## Table of band gap and effective electron mass for crystals of three elements

The table below lists the calculated band gap and effective electron mass of 9 crystals of three elements, obtained with LDA in PySCF. The crystal structures used here had previously been relaxed with PBEsol. Mean atomic masses need no calculation of this kind, since they follow from the formula.

\begin{tabular}{lrrrr}
\hline
crystal & structure & band gap (eV) & mean atomic mass (u) & electron mass (mₑ) \\
\hline
AlBP2 & P3m1 & 0.315 & 24.9 & 0.28 \\
HfSi5N8 & F-43m & 3.172 & 30.8 & 0.49 \\
BaHF & half-Heusler & 3.569 & 52.4 & 1.58 \\
BaLiAs & P6\_3/mmc & 0.705 & 73.1 & 0.33 \\
Li3BiTe3 & R3c & 1.366 & 87.5 & 0.36 \\
Cd4Te3Se & P-43m & 0.431 & 113.9 & 0.04 \\
CsSrI3 & cubic perovskite & 3.285 & 120.2 & 0.30 \\
CsBaI3 & cubic perovskite & 3.135 & 130.2 & 0.34 \\
TlPbI3 & cubic perovskite & 0.993 & 158.5 & 0.13 \\
\hline
\end{tabular}

Of all entries, BaHF shows the largest band gap (3.569 eV), while AlBP2 shows the smallest (0.315 eV). Next, set band gap against effective electron mass. On the whole, the crystals with a larger band gap are those with a larger effective electron mass. CsSrI3 runs against this trend. Its band gap is larger than that of Li3BiTe3 (3.285 eV against 1.366 eV), yet its effective electron mass is smaller (0.30 mₑ against 0.36 mₑ).

Measured band gaps are usually larger than those calculated with LDA.